## Crystals of space group Pmm2 that contain bismuth: density and lattice parameter a

Each row holds one of 12 crystals of space group Pmm2 that contain bismuth, with its density and lattice parameter a as calculated by PET-OMat-S in UPET 0.3.1.

```
crystal,density (g/cm³),a (Å)
CuAuSnBi,10.639,4.348
GaNi6Bi,10.333,4.220
In2Co3Cu3Bi2,9.518,4.442
Ga4BiAs3,5.678,4.183
InCu6Bi,9.566,4.266
In2Co3Pd3Bi2,10.158,4.454
CuPdSnBi,9.648,4.216
AlCu6Bi,8.912,4.201
GaCu6Bi,9.448,4.187
Co2Pd2BiSbAs2,9.368,3.829
FeRuBi2O6,7.592,3.721
In2Ni6BiSb,9.321,4.229
```

In2Co3Pd3Bi2 has the largest lattice parameter a in the table, at 4.454 Å, and FeRuBi2O6 has the smallest, at 3.721 Å. As a rule, though not without exceptions, the lattice parameter a is larger where the density is higher.

The tendency does not hold for GaNi6Bi and In2Co3Cu3Bi2. Although GaNi6Bi has a higher density (10.333 g/cm³, against 9.518 g/cm³ for In2Co3Cu3Bi2), its lattice parameter a of 4.220 Å is smaller than the 4.442 Å of In2Co3Cu3Bi2. A further exception involves CuAuSnBi and In2Co3Pd3Bi2. CuAuSnBi has the higher density (10.639 g/cm³ against 10.158 g/cm³), but its lattice parameter a is smaller (4.348 Å against 4.454 Å).